### The minimum direct gap and mean nearest-neighbour distance of films with (110) faces that contain arsenic from calculation

For 14 films with (110) faces that contain arsenic, the minimum direct gap and mean nearest-neighbour distance listed in the table are results of calculations carried out with GPAW at the PBEsol level.

| crystal | crystal structure | film | minimum direct gap (eV) | mean nearest-neighbour distance (Å) |
|---|---|---|---|---|
| AlAs(110) | – | 14 Å, As at the surface | 1.324 | 2.447 |
| In3As2P(110) | C222_1 | 5.7 Å | 1.237 | 2.557 |
| GaB2As3(110) | Cmc2_1 | 16.1 Å | 1.201 | 2.122 |
| AlGa2As3(110) | Cmc2_1 | 11.8 Å | 1.373 | 2.435 |
| CaYAsS(110) | P4/mmm | 8.5 Å | 0.337 | 2.811 |
| InAs(110) | zinc blende | 10.8 Å | 0.641 | 2.619 |
| BAs(110) | zinc blende | 21.9 Å | 1.399 | 2.053 |
| GaAs(110) | zinc blende | 16.0 Å | 0.862 | 2.453 |
| In5Sb2As3(110) | – | 11 Å, Sb at the surface | 0.401 | 2.639 |
| CdSnAs2(110) | I-42d | 8.7 Å | 0.746 | 2.594 |
| YAsO4(110) | I4_1/amd | 7.5 Å | 3.466 | 1.806 |
| LiAsSe2(110) | C2/m | 16.3 Å | 0.263 | 2.469 |
| GaAlAs2(110) | Pmn2_1 | 7.2 Å | 0.863 | 2.504 |
| Al7Sb2As5(110) | – | 14 Å, Sb at the surface | 0.900 | 2.466 |

Taken together, the entries show the mean nearest-neighbour distance falling as the minimum direct gap grows in most cases, so that a larger minimum direct gap mostly goes with a smaller mean nearest-neighbour distance. One pair that goes against it is In3As2P(110) and GaAs(110). Although In3As2P(110) has the larger minimum direct gap, 1.237 eV compared with 0.862 eV, its mean nearest-neighbour distance of 2.557 Å is larger than the 2.453 Å of GaAs(110). At one end of the range of minimum direct gaps stands YAsO4(110) with 3.466 eV, at the other LiAsSe2(110) with 0.263 eV.